### Table of formation energy and mean nearest-neighbour distance for crystals of three elements

For 9 crystals of three elements, the formation energy and mean nearest-neighbour distance were calculated with PET-OMat-S using UPET, and the results are given below.

| crystal | structure | formation energy (eV/atom) | mean nearest-neighbour distance (Å) |
|---|---|---|---|
| ZrTaGe2 | Immm | -0.3292 | 2.6903 |
| AlCo2Ir | Immm | -0.2788 | 2.5077 |
| Co4Si3Ge | R3 | -0.4913 | 2.3247 |
| TaNb5W6 | Cm | -0.0335 | 2.7676 |
| Ti2NiSi | I-4m2 | -0.4852 | 2.5640 |
| SrCu2As2 | I4/mmm | -0.5123 | 2.6483 |
| GaIrRe6 | P4/mmm | 0.1042 | 2.7457 |
| ScHf3N4 | Pm-3m | -1.8981 | 2.2627 |
| Zr3Ti2N5 | Immm | -1.7568 | 2.1933 |

- The mean nearest-neighbour distance and the formation energy largely increase together: the higher the formation energy, the larger the mean nearest-neighbour distance in most cases.
- One deviation is found for AlCo2Ir and SrCu2As2. The formation energy is -0.2788 eV/atom for AlCo2Ir and -0.5123 eV/atom for SrCu2As2, while the mean nearest-neighbour distance is 2.5077 Å and 2.6483 Å, so the mean nearest-neighbour distance of AlCo2Ir is smaller despite its higher formation energy.
- Among the listed crystals, the formation energy of GaIrRe6 is highest and that of ScHf3N4 is lowest, with 0.1042 eV/atom and -1.8981 eV/atom respectively.